**Crystals of space group P6/mmm: minimum optical phonon frequency, density and mean nearest-neighbour distance**

For 9 crystals of space group P6/mmm, the table gives the minimum optical phonon frequency, density and mean nearest-neighbour distance, as calculated with PBE in CP2K 2026.2.

```
crystal	min. optical phonon at Γ (cm⁻¹)	density (g/cm³)	mean nearest-neighbour distance (Å)
Cs2Cd3As2Se	-63.1	2.77	3.1499
Hg2Bi	-25.9	11.93	3.1920
Ag2Bi	18.1	10.17	2.9944
Hf	61.7	13.27	2.9560
Ti	135.3	4.63	2.7070
AlB2	291.4	3.15	1.9534
HfB2	434.0	11.19	2.0453
ZrB2	448.7	6.04	2.0726
TiB2	510.7	4.50	1.9595
```

Minimum optical phonon frequency and mean nearest-neighbour distance mostly run opposite: a higher minimum optical phonon frequency usually means a smaller mean nearest-neighbour distance. This does not hold for ZrB2 and AlB2. The minimum optical phonon frequency of ZrB2, 448.7 cm⁻¹, exceeds the 291.4 cm⁻¹ of AlB2, but the mean nearest-neighbour distance of ZrB2 is larger: 2.0726 Å against 1.9534 Å. In the series TiB2 510.7 cm⁻¹, ZrB2 448.7 cm⁻¹, HfB2 434.0 cm⁻¹, one element moves down its group, and the minimum optical phonon frequency falls at each step. The minimum optical phonon frequency is highest for TiB2 (510.7 cm⁻¹) and lowest for Cs2Cd3As2Se (-63.1 cm⁻¹). Mean minimum optical phonon frequency: 421.2 cm⁻¹ for the 4 crystals that contain boron, 25.2 cm⁻¹ for the rest.

Imaginary phonon frequencies appear in the table as negative values. A structure with such a frequency is not stable in the form computed.